This table covers Fermi velocity and Debye temperature for 6 crystals of the CsCl type. The numbers come from calculations. They were run in CP2K 2026.2 with LDA.

| crystal | mean Fermi velocity (×10⁵ m/s) | elastic Debye temperature (K) |
|---|---|---|
| InNi | 7.43 | 295.06 |
| CaCd | 6.98 | 231.78 |
| LaTe | 4.14 | 233.81 |
| ScCd | 3.19 | 292.67 |
| CoGe | 3.14 | 275.48 |
| YZn | 2.77 | 289.53 |

There is no clear trend between the Fermi velocity and the Debye temperature. High and low values are mixed. InNi has the highest Debye temperature in the table, at 295.06 K. CaCd has the lowest, at 231.78 K.